Table of Young's modulus and maximum zone-centre phonon frequency without LO shift for crystals of three elements

The following table contains the Young's modulus and maximum zone-centre phonon frequency without LO shift of 11 crystals of three elements. These values were obtained by calculation with PET-OMAD-S, run in UPET. Unlike the other columns, the mean atomic mass was taken from the formula rather than calculated.

| crystal | structure | mean atomic mass (u) | Young's modulus (GPa) | max. phonon at Γ, no LO shift (cm⁻¹) |
|---|---|---|---|---|
| Cu3PtSn4 | P2/m | 107.57 | 95.7 | 250 |
| ScCdGe | P6_3mc | 76.67 | 61.7 | 232 |
| ZrNi2Si2 | I4/mmm | 52.96 | 177.9 | 492 |
| LiCu2Ge | Heusler | 51.67 | 99.2 | 405 |
| HfV2Si3 | Cmmm | 60.77 | 143.4 | 403 |
| Na2InCl3 | P-3m1 | 44.52 | 30.7 | 224 |
| Zr3TiSi4 | Pm | 54.23 | 225.8 | 410 |
| LuInPd2 | Heusler | 125.66 | 86.5 | 134 |
| Al3CuPt | P3m1 | 67.91 | 159.3 | 362 |
| Zr4CN3 | Pm-3m | 52.37 | 352.3 | 551 |
| ZrMoO4 | P2_1 | 41.86 | 215.0 | 690 |

No crystal in the table exceeded Zr4CN3 in Young's modulus (352.3 GPa), and none fell below Na2InCl3 (30.7 GPa). Crystals with a higher Young's modulus tended to have a higher maximum zone-centre phonon frequency without LO shift as well. This tendency did not hold for Al3CuPt and LiCu2Ge. Although Al3CuPt had the higher Young's modulus (159.3 GPa against 99.2 GPa), its maximum zone-centre phonon frequency without LO shift of 362 cm⁻¹ was lower than the 405 cm⁻¹ of LiCu2Ge.